**Calculated values of mean nearest-neighbour distance and surface energy for films that contain sodium**

The table below lists the mean nearest-neighbour distance and surface energy of 17 films that contain sodium. I calculated all values with MACE-MPA-0+D3(BJ) in MACE.

```json
[
  {"crystal": "Na2PbO2(010)", "crystal structure": "P2_12_12_1", "film": "13.5 Å", "mean nearest-neighbour distance (Å)": 2.23, "surface energy (J/m²)": 0.851},
  {"crystal": "Na4IrO4(001)", "crystal structure": "I4/m", "film": "4.7 Å", "mean nearest-neighbour distance (Å)": 2.07, "surface energy (J/m²)": 0.754},
  {"crystal": "NaNO2(010)", "crystal structure": "Imm2", "film": "8.2 Å", "mean nearest-neighbour distance (Å)": 1.54, "surface energy (J/m²)": 0.561},
  {"crystal": "Na2LiGaAs2(110)", "crystal structure": "Cmce", "film": "13.9 Å", "mean nearest-neighbour distance (Å)": 2.67, "surface energy (J/m²)": 0.791},
  {"crystal": "NaAgO(110)", "crystal structure": "I4/mmm", "film": "19.9 Å", "mean nearest-neighbour distance (Å)": 2.16, "surface energy (J/m²)": 0.562},
  {"crystal": "Na2Be2O3(001)", "crystal structure": "P2_1/c", "film": "9.8 Å", "mean nearest-neighbour distance (Å)": 1.78, "surface energy (J/m²)": 1.067},
  {"crystal": "NaGeNO(100)", "crystal structure": "Pca2_1", "film": "14.0 Å", "mean nearest-neighbour distance (Å)": 1.89, "surface energy (J/m²)": 1.225},
  {"crystal": "NaBiS2(11-20)", "crystal structure": "R-3m", "film": "4.0 Å", "mean nearest-neighbour distance (Å)": 2.59, "surface energy (J/m²)": 0.508},
  {"crystal": "Na5Br2Cl3(100)", "crystal structure": "C2/m", "film": "18.2 Å", "mean nearest-neighbour distance (Å)": 2.78, "surface energy (J/m²)": 0.390},
  {"crystal": "Na3Sb(10-10)", "crystal structure": "P6_3/mmc", "film": "9.2 Å", "mean nearest-neighbour distance (Å)": 2.95, "surface energy (J/m²)": 0.812},
  {"crystal": "NaSc2AgO4(010)", "crystal structure": "C2/m", "film": "4.8 Å", "mean nearest-neighbour distance (Å)": 2.09, "surface energy (J/m²)": 1.718},
  {"crystal": "Na2S(110)", "crystal structure": "antifluorite", "film": "11.6 Å", "mean nearest-neighbour distance (Å)": 2.77, "surface energy (J/m²)": 0.643},
  {"crystal": "NaSbO2(001)", "crystal structure": "C2/c", "film": "8.7 Å", "mean nearest-neighbour distance (Å)": 2.06, "surface energy (J/m²)": 0.639},
  {"crystal": "NaMo3Se3(0001)", "crystal structure": "P6_3/m", "film": "4.5 Å", "mean nearest-neighbour distance (Å)": 2.63, "surface energy (J/m²)": 1.131},
  {"crystal": "NaLuO2(001)", "crystal structure": "I4_1/amd", "film": "5.0 Å", "mean nearest-neighbour distance (Å)": 2.19, "surface energy (J/m²)": 1.294},
  {"crystal": "Na2SeO4(010)", "crystal structure": "Fddd", "film": "7.8 Å", "mean nearest-neighbour distance (Å)": 1.86, "surface energy (J/m²)": 0.686},
  {"crystal": "BaNaP(10-10)", "crystal structure": "P-62m", "film": "20.4 Å", "mean nearest-neighbour distance (Å)": 3.03, "surface energy (J/m²)": 0.806}
]
```

I find the highest surface energy for NaSc2AgO4(010), 1.718 J/m², and the lowest for Na5Br2Cl3(100), 0.390 J/m². If I sort the crystals by mean nearest-neighbour distance, the surface energies show no clear pattern along the list. A similar mean nearest-neighbour distance does not guarantee a similar surface energy. NaBiS2(11-20) has 2.59 Å and NaMo3Se3(0001) has 2.63 Å, but their surface energies are 0.508 J/m² and 1.131 J/m².